**The minimum optical phonon frequency, band gap, Young's modulus and maximum zone-centre phonon frequency without LO shift of crystals that contain nitrogen**

Calculations with PBE in VASP gave the minimum optical phonon frequency, band gap, Young's modulus and maximum zone-centre phonon frequency without LO shift of 6 crystals that contain nitrogen, which are collected in the table below.

```
crystal,structure,min. optical phonon at Γ (cm⁻¹),band gap (eV),Young's modulus (GPa),"max. phonon at Γ, no LO shift (cm⁻¹)"
BN,wurtzite,471.71,5.2,856.4,1110
WN,WC type,448.32,0.0,430.5,454
Ta2WN3,P-62m,143.00,0.0,354.6,649
ScAlGaN3,Imm2,120.84,1.6,305.4,617
Si3Ge2SnN8,Pm,90.58,2.3,205.5,994
ScAlIn2N4,P3m1,71.34,0.9,149.5,719
```

The table showed a tendency for the maximum zone-centre phonon frequency without LO shift to be higher in crystals where the band gap was larger. This tendency did not hold for ScAlGaN3 and Ta2WN3. Although ScAlGaN3 had the larger band gap (1.6 eV against 0.0 eV), its maximum zone-centre phonon frequency without LO shift of 617 cm⁻¹ was lower than the 649 cm⁻¹ of Ta2WN3.